The following table collects band gaps for 18 crystals that contain gallium. These are calculated values, obtained with BLYP using Quantum ESPRESSO. The crystal structures were relaxed beforehand with PBEsol, a different method from the one used for these values. We should keep in mind that the mean atomic mass is taken from the formula. It is not a calculated result.

```
crystal             band gap (eV)  mean atomic mass (u)
GaIr3Ge2 (P6/mmm)            0.00                 131.9
GaInSbAs (Pmm2)              0.00                  95.3
MnGa2Ir (P4/mmm)             0.00                  96.7
GaCo3Ge2 (P6/mmm)            0.00                  65.3
Nb6AlGa (Pm-3)               0.00                  81.8
SrAlGa (P-6m2)               0.00                  61.4
Nb3Ga (Pm-3n)                0.00                  87.1
GaInCu2Te4 (I-4)             0.23                 102.8
ScGa2In3N6 (Cm)              0.90                  51.1
GaIn3O6 (R3)                 1.49                  51.0
ScGaN2 (R-3m)                1.57                  35.7
Al2Ga3P5 (Cm)                1.70                  41.8
GaInO3 (R3c)                 1.84                  46.5
MgGa2GeN4 (I-4)              2.12                  36.6
Ga2O3 (R-3c)                 2.83                  37.5
Sc2AlGa4InO12 (P1)           2.86                  35.1
ScGaO3 (Cm)                  2.97                  32.5
ScAlGa2O6 (P1)               3.26                  30.7
```

On average, the band gap is 2.54 eV for the 6 crystals that contain oxygen and 0.54 eV for the rest. Crystals with a higher mean atomic mass tend to have a smaller band gap.

GaInCu2Te4 and GaCo3Ge2 are one example that goes against this tendency. GaInCu2Te4 has the higher mean atomic mass (102.8 u against 65.3 u), but its band gap is larger: 0.23 eV against 0.00 eV. The tendency does not hold for GaInO3 and ScGaN2 either. Of the two, GaInO3 has the higher mean atomic mass, 46.5 u against 35.7 u for ScGaN2, while its band gap, 1.84 eV, is larger than the 1.57 eV found for ScGaN2. With BLYP, calculated band gaps tend to come out smaller than the measured values.